## Results for crystals that contain lead: elastic constant C13, formation energy and shear modulus

The following table gives the elastic constant C13, formation energy and shear modulus of 10 crystals that contain lead, as calculated in the unnamed code with PBEsol.

| crystal | structure | C13 (GPa) | formation energy (eV/atom) | shear modulus (GPa) |
|---|---|---|---|---|
| Zn3PbTe4 | P6_3mc | 35.5 | -0.2675 | 3.8 |
| Pb5Br8Cl2 | P4/n | 22.8 | -1.0754 | 13.4 |
| CdPbAs2 | I-42d | 41.1 | 0.0720 | 18.9 |
| ZnNiPb2 | P-3m1 | 50.8 | 0.0617 | 28.0 |
| CoPb2 | I4/mcm | 58.0 | 0.2642 | 36.7 |
| SnPb3O6 | R-3 | 56.7 | -1.2006 | 50.3 |
| MgPbO3 | R3c | 75.5 | -1.6646 | 67.7 |
| TaFePb2O6 | P4/mmm | 89.6 | -1.8069 | 76.1 |
| Si5PbC6 | P3m1 | 61.6 | 0.1643 | 139.4 |
| Si4PbC5 | I-4m2 | 124.6 | 0.1792 | 141.3 |

In most cases, a higher shear modulus goes together with a higher elastic constant C13. Compare Pb5Br8Cl2 and Zn3PbTe4: the shear modulus is higher for Pb5Br8Cl2 (13.4 GPa as opposed to 3.8 GPa), yet the elastic constant C13 of Pb5Br8Cl2 is lower, at 22.8 GPa against 35.5 GPa. Although Si5PbC6 and Si4PbC5 share almost the same shear modulus (139.4 GPa against 141.3 GPa), the elastic constant C13 of Si5PbC6 is 61.6 GPa and that of Si4PbC5 is 124.6 GPa.